### Band gaps calculated for crystals with the zinc-blende structure

We consider 12 crystals with the zinc-blende structure. Their band gaps were calculated at the PBE0 level with PySCF 2.15.1 and are listed in the table. The geometries were taken from a preceding relaxation with PBE. The mean atomic mass is given for reference and follows from the formula, not from the calculations.

```
crystal  band gap (eV)  mean atomic mass (u)
SiSn               1.7                    73
ZnTe               2.5                    96
BN                 6.6                    12
RbF                7.3                    52
CuBr               2.3                    72
SnC                2.8                    65
BAs                2.6                    43
CdS                2.5                    72
InSb               0.0                   118
SiGe               1.8                    50
GeC                3.3                    42
BSb                1.9                    66
```

Crystals with a larger band gap tend to have a lower mean atomic mass, although the trend is not strict. Compared with SiGe, ZnTe has a larger band gap (2.5 eV versus 1.8 eV) but a mean atomic mass that is higher (96 u versus 50 u), contrary to the general tendency. The largest band gap in the table belongs to RbF (7.3 eV), and the smallest to InSb (0.0 eV).